Crystals of the Cu3Au type that contain aluminium compared by elastic constant C12, electron mean free path at 300 K and phonon-limited resistivity at 300 K

For 6 crystals of the Cu3Au type that contain aluminium, the elastic constant C12, electron mean free path at 300 K and phonon-limited resistivity at 300 K below were calculated with r2SCAN in the unnamed code.

| crystal | C12 (GPa) | electron mean free path at 300 K (nm) | resistivity from phonons at 300 K (μΩ cm) |
|---|---|---|---|
| LiAl3 | 36 | 18.59 | 4.69 |
| YAl3 | 37 | 18.39 | 8.18 |
| LuAl3 | 40 | 20.47 | 6.92 |
| ScAl3 | 44 | 22.72 | 6.25 |
| ZrAl3 | 69 | 10.20 | 10.02 |
| Al3Rh | 116 | 12.25 | 12.04 |

At 116 GPa, the elastic constant C12 of Al3Rh is the highest. At 36 GPa, that of LiAl3 is the lowest. As a tendency, the phonon-limited resistivity at 300 K is higher where the elastic constant C12 is higher. ScAl3 and YAl3 go against it. Although the elastic constant C12 of ScAl3 (44 GPa) is higher than that of YAl3 (37 GPa), its phonon-limited resistivity at 300 K (6.25 μΩ cm) is lower than the 8.18 μΩ cm of YAl3.